Volume per atom, formation energy and net spin moment per atom across crystals of three elements

The table below lists the volume per atom, formation energy and net spin moment per atom of 17 crystals of three elements, calculated with PBE in VASP 6.6.1.

```json
[
  {"crystal": "Mn3Fe2Ni5", "structure": "P4/mmm", "volume per atom (Å³)": 12.10, "formation energy (eV/atom)": 0.00, "net moment per atom (μB)": 1.99},
  {"crystal": "FeCo2Ni", "structure": "P-6m2", "volume per atom (Å³)": 11.10, "formation energy (eV/atom)": 0.04, "net moment per atom (μB)": 1.62},
  {"crystal": "FeNiPt", "structure": "Imm2", "volume per atom (Å³)": 12.97, "formation energy (eV/atom)": -0.17, "net moment per atom (μB)": 1.25},
  {"crystal": "LaZn4Cr", "structure": "P-62m", "volume per atom (Å³)": 19.06, "formation energy (eV/atom)": -0.03, "net moment per atom (μB)": 0.60},
  {"crystal": "Mn2SiGe", "structure": "P2_1", "volume per atom (Å³)": 12.25, "formation energy (eV/atom)": -0.27, "net moment per atom (μB)": 0.51},
  {"crystal": "Zn2FeSi", "structure": "Heusler", "volume per atom (Å³)": 13.90, "formation energy (eV/atom)": 0.38, "net moment per atom (μB)": 0.50},
  {"crystal": "Cd3CoSe4", "structure": "Amm2", "volume per atom (Å³)": 27.59, "formation energy (eV/atom)": -0.42, "net moment per atom (μB)": 0.38},
  {"crystal": "Hf8TiFe11", "structure": "I4/m", "volume per atom (Å³)": 14.77, "formation energy (eV/atom)": -0.26, "net moment per atom (μB)": 0.26},
  {"crystal": "La11In9Fe4", "structure": "Cmmm", "volume per atom (Å³)": 27.54, "formation energy (eV/atom)": -0.31, "net moment per atom (μB)": 0.24},
  {"crystal": "ScCrSi3", "structure": "Cmmm", "volume per atom (Å³)": 16.07, "formation energy (eV/atom)": -0.25, "net moment per atom (μB)": 0.21},
  {"crystal": "CdCoO3", "structure": "R-3", "volume per atom (Å³)": 11.30, "formation energy (eV/atom)": -0.95, "net moment per atom (μB)": 0.20},
  {"crystal": "NiCu2Ir", "structure": "P3m1", "volume per atom (Å³)": 12.67, "formation energy (eV/atom)": 0.08, "net moment per atom (μB)": 0.19},
  {"crystal": "MgCuO2", "structure": "Pm", "volume per atom (Å³)": 12.41, "formation energy (eV/atom)": -1.48, "net moment per atom (μB)": 0.17},
  {"crystal": "MnCrO4", "structure": "Cmmm", "volume per atom (Å³)": 9.52, "formation energy (eV/atom)": -1.80, "net moment per atom (μB)": 0.16},
  {"crystal": "Zr2Fe12P7", "structure": "P-6", "volume per atom (Å³)": 11.59, "formation energy (eV/atom)": -0.76, "net moment per atom (μB)": 0.05},
  {"crystal": "Mn3IrN", "structure": "P-4m2", "volume per atom (Å³)": 11.52, "formation energy (eV/atom)": -0.33, "net moment per atom (μB)": 0.00},
  {"crystal": "Sc5NiSb9", "structure": "P4/n", "volume per atom (Å³)": 23.70, "formation energy (eV/atom)": -0.56, "net moment per atom (μB)": 0.00}
]
```

The highest formation energy belongs to Zn2FeSi, and the lowest to MnCrO4. As a rule, the formation energy and the net spin moment per atom go up together here, though not in every case. It does not hold for NiCu2Ir and Mn2SiGe. Here the crystal with the higher formation energy, NiCu2Ir (0.08 eV/atom against -0.27 eV/atom), is also the one whose net spin moment per atom is smaller (0.19 μB against 0.51 μB). The same break in the trend shows up for Mn3IrN and CdCoO3. Although Mn3IrN has the higher formation energy of the two (-0.33 eV/atom versus -0.95 eV/atom), its net spin moment per atom (0.00 μB) is smaller than that of CdCoO3 (0.20 μB). For the 3 crystals that contain oxygen, the mean formation energy is -1.41 eV/atom, while the other crystals average -0.20 eV/atom. The volumes here come from PBE, which usually makes them slightly too large and the densities slightly too small.